Crystals of space group Im-3m that contain antimony: density and volume per atom

The table lists the density and volume per atom of 16 crystals of space group Im-3m that contain antimony, calculated with PBE in VASP 6.6.1. The mean atomic mass is not a calculated result but follows from the formula.

| crystal | density (g/cm³) | mean atomic mass (u) | volume per atom (Å³) |
|---|---|---|---|
| Na4Sb | 1.8 | 43 | 38.65 |
| Rb4Sb | 2.2 | 93 | 68.56 |
| Na3Sb | 2.6 | 48 | 30.56 |
| Cs4Sb | 2.8 | 131 | 78.08 |
| Si4Sb | 3.3 | 47 | 23.55 |
| SbS4 | 3.5 | 50 | 23.51 |
| SbS3 | 4.3 | 54 | 20.83 |
| Be4Sb3 | 5.0 | 57 | 18.93 |
| Sb | 5.7 | 122 | 35.17 |
| Ga3Sb | 6.1 | 83 | 22.60 |
| InSb4 | 6.1 | 120 | 32.82 |
| GaSb4 | 6.2 | 111 | 29.73 |
| In3Sb | 6.6 | 117 | 29.48 |
| GaSb3 | 6.6 | 109 | 27.36 |
| PbSb3 | 7.6 | 143 | 31.25 |
| PtSb4 | 8.0 | 136 | 28.20 |

Crystals with a higher density mostly have a higher mean atomic mass as well. Compare Ga3Sb and Cs4Sb: the density is 6.1 g/cm³ for Ga3Sb and 2.8 g/cm³ for Cs4Sb, while the mean atomic mass is 83 u and 131 u. So the crystal with the higher density here has the lower mean atomic mass. Cs4Sb has the heavier atoms yet is the less dense of the two. Its atoms take up more room, with a volume per atom of 78.08 Å³ against 22.60 Å³ for Ga3Sb. Since density is mean atomic mass divided by volume per atom, this larger volume accounts for the lower density. At 8.0 g/cm³, the density of PtSb4 is the highest in the table. The lowest is that of Na4Sb, at 1.8 g/cm³. With PBE, calculated volumes usually exceed measured values slightly. The densities are correspondingly slightly low.